### Computed values of formation energy and density of states near the Fermi level for crystals of three elements

For 10 crystals of three elements, the formation energy and density of states near the Fermi level were calculated with rVV10, using VASP 6.6.1. The results are given in the table below. The mean atomic mass is given by the formula of each crystal and does not come from the calculations.

```
crystal    structure  formation energy (eV/atom)  mean atomic mass (u)  DOS within 0.2 eV of the Fermi level (states/eV per atom)
GeSn2C2          R3m                        0.68                    67                                                      0.128
AlAs2P         P-3m1                       -0.04                    52                                                      0.242
SbBr3O          C2/m                       -0.82                    75                                                      0.249
MnPSe3          C2/m                       -0.19                    65                                                      0.316
Hg2SeS          Amm2                        0.04                   128                                                      0.399
GePbSe3         P3m1                       -0.21                   103                                                      0.436
CdFeBr4         C2/m                       -0.87                    81                                                      0.581
TaPtSe4         P2/m                       -0.43                   115                                                      0.581
FeClO           Pmmn                       -1.09                    36                                                      1.010
Ba2Bi2Te5      P-3m1                       -0.63                   148                                                      1.136
```

The density of states near the Fermi level ranges from 0.128 states/eV per atom for GeSn2C2 to 1.136 states/eV per atom for Ba2Bi2Te5. On the whole, a higher formation energy goes together with a lower density of states near the Fermi level in this table. One exception concerns GePbSe3 and SbBr3O. The formation energy is higher for GePbSe3 (-0.21 eV/atom) than for SbBr3O (-0.82 eV/atom), while the density of states near the Fermi level of GePbSe3, at 0.436 states/eV per atom, is higher than that of SbBr3O, at 0.249 states/eV per atom.